### Calculated transverse speed of sound, minimum optical phonon frequency, elastic constant C33 and elastic constant C12 for crystals of three elements

Here are 13 crystals of three elements. For each one the table gives the transverse speed of sound, minimum optical phonon frequency, elastic constant C33 and elastic constant C12. These are calculated values, from PET-OMat-S runs in UPET 0.3.1.

```
crystal    structure  transverse speed of sound (km/s)  min. optical phonon at Γ (cm⁻¹)  C33 (GPa)  C12 (GPa)
K4CdP2          R-3m                               1.9                            49.31         37       8.80
LiYTe2          R-3m                               1.9                            87.78         50      18.90
Zr2FeCu3        R-3m                               2.3                            88.00        197     113.42
Fe2Pd3Pt3      P-4m2                               2.2                            80.88        231     142.20
FeCoNi2         P4mm                               2.9                           123.69        253      64.82
Ni6PdPt       P4/mmm                               2.7                           107.36        268     159.60
Ni6Si2C        P-62m                               3.3                           142.16        269     153.60
SiGe5N8          I-4                               4.5                           152.85        281     151.46
TiNi2Cu          R3m                               2.3                            73.71        289     110.85
GaFe6Si         R-3m                               2.9                           132.99        347     112.01
NiCuRu2         R-3m                               3.1                            84.74        368     156.07
Zr3Mo2N5        R-3m                               3.2                           103.67        418     223.46
Ta2WN3           P-6                               3.3                           146.68        622     250.76
```

Compare the elastic constant C33 with the transverse speed of sound. In most cases the crystal whose elastic constant C33 is higher also has the higher transverse speed of sound. TiNi2Cu is an exception. Its elastic constant C33 is higher than that of FeCoNi2 (289 GPa against 253 GPa). Yet its transverse speed of sound is lower: 2.3 km/s against 2.9 km/s. Take the averages. The 3 crystals that contain nitrogen come to 440 GPa in elastic constant C33, and the rest to 231 GPa.